### C-axis Drude plasma energy and volume per atom in crystals that contain aluminium

This table reports calculated c-axis Drude plasma energy and volume per atom for 17 crystals that contain aluminium. The calculations used r2SCAN in the unnamed code.

| crystal | c-axis Drude plasma energy (eV) | volume per atom (Å³) |
|---|---|---|
| NbAlC2 (P-6m2) | 2.146 | 10.74 |
| Nb3AlRu2 (P4/mmm) | 2.463 | 16.28 |
| AlWCO (P3m1) | 2.655 | 11.63 |
| Ti3AlRu2 (P4/mmm) | 3.146 | 14.89 |
| TiAl (P-6m2) | 3.168 | 16.62 |
| AlWN2 (P3m1) | 3.776 | 11.06 |
| BaAl3Cu (I4mm) | 4.263 | 21.99 |
| Ti2AlCu (I4/mmm) | 4.359 | 14.99 |
| MgAlSi (P4/nmm) | 4.849 | 17.78 |
| Al2CuRu3 (P4/mmm) | 4.865 | 13.06 |
| TiNbAl2 (I4/mmm) | 4.965 | 16.30 |
| TiTa2Al (P4/mmm) | 5.182 | 16.94 |
| TiAl2Ir (I-4m2) | 6.166 | 14.69 |
| Al2NiPt (P4/mmm) | 6.890 | 13.07 |
| AlCu2 (P4/nmm) | 8.300 | 13.28 |
| AlAu5 (P-62m) | 8.654 | 17.02 |
| Al2Cu (P4/mmm) | 8.912 | 15.88 |

No clear relation between c-axis Drude plasma energy and volume per atom is apparent in this table. The 3 crystals that contain niobium have a mean c-axis Drude plasma energy of 3.191 eV, the others one of 5.370 eV. With 8.912 eV, Al2Cu shows the highest c-axis Drude plasma energy of the crystals listed, whereas NbAlC2 shows the lowest c-axis Drude plasma energy, 2.146 eV.